This entry recorded the maximum zone-centre phonon frequency without LO shift and longitudinal speed of sound of 15 crystals that contain tantalum. All values were calculated at the PBEsol level with the unnamed plane-wave code.

| crystal | structure | max. phonon at Γ, no LO shift (cm⁻¹) | longitudinal speed of sound (km/s) |
|---|---|---|---|
| TiTaNb2C4 | P2/m | 721 | 8.22 |
| TiTa2VC4 | P4/mmm | 686 | 7.79 |
| TaMoCN | Pmm2 | 684 | 7.64 |
| LiTaO2 | P6_3/mmc | 678 | 5.77 |
| TaVN2 | Imm2 | 675 | 7.85 |
| Hf3Ta5N8 | Amm2 | 668 | 6.26 |
| Ta6Al7 | R-3m | 531 | 5.41 |
| TaCu3S4 | P-43m | 415 | 3.99 |
| TaAl10W | P312 | 394 | 6.64 |
| Ta2SiGe | Pmm2 | 374 | 4.67 |
| Ta2Al5Pt | P4/mmm | 335 | 5.08 |
| TaNiSi | half-Heusler | 310 | 5.54 |
| Ta2WMo3 | P4/mmm | 255 | 5.39 |
| TaNb | P4/nmm | 218 | 4.57 |
| TaIr5 | C2/m | 179 | 5.41 |

The crystals with the higher longitudinal speed of sound generally also had the higher maximum zone-centre phonon frequency without LO shift. Compared with TaCu3S4, TaIr5 had a higher longitudinal speed of sound, 5.41 km/s against 3.99 km/s, but a lower maximum zone-centre phonon frequency without LO shift, 179 cm⁻¹ against 415 cm⁻¹, contrary to the tendency. Ta6Al7 and Ta2WMo3 had nearly the same longitudinal speed of sound, 5.41 km/s and 5.39 km/s, but clearly different values of maximum zone-centre phonon frequency without LO shift, 531 cm⁻¹ and 255 cm⁻¹.